Calculated distance to the site's neighbours and change in volume per atom of point defects in crystals that contain oxygen

Below are PBEsol values of distance to the site's neighbours and change in volume per atom for 13 point defects in crystals that contain oxygen, all calculated with ABINIT.

```
crystal,crystal structure,defect,mean distance to neighbours (Å),change in volume (%)
ScZnInO4,R3m,25% Li,2.082,-0.2
SrO,rock salt,"Se-doped, cell of 32 atoms",2.803,4.9
TiSnO4,Cmmm,"Zr-doped, cell of 24 atoms",2.078,2.8
SiGeN2O,Cm,25% S,2.291,16.7
Cu2O,Pn-3m,"N-doped, cell of 24 atoms",1.793,-0.4
Li3BiO4,P2/c,12.5% F,2.307,4.7
AgO,P4_2/mmc,"25% B, −0.8% biaxial strain in the (001) plane",2.100,0.1
PtRu3O8,Cmmm,12.5% N,1.908,0.3
GaAgO2,P6_3/mmc,25% Sn,2.145,6.8
Ta2O5,Pmmn,25% Hf,2.063,2.6
SiO2,P6_322,"Sn-doped, cell of 36 atoms",1.916,3.0
ReMoO6,P4mm,16.7% F,1.934,2.3
RuO2,rutile,25% F,2.125,4.6
```

Crystals with a larger change in volume per atom tend to have a larger distance to the site's neighbours as well. Compared with AgO with 25% B, Sn-doped SiO2 has a larger change in volume per atom (3.0 % versus 0.1 %) and yet a smaller distance to the site's neighbours (1.916 Å versus 2.100 Å). The distance to the site's neighbours is largest for Se-doped SrO, at 2.803 Å, and smallest for N-doped Cu2O, at 1.793 Å.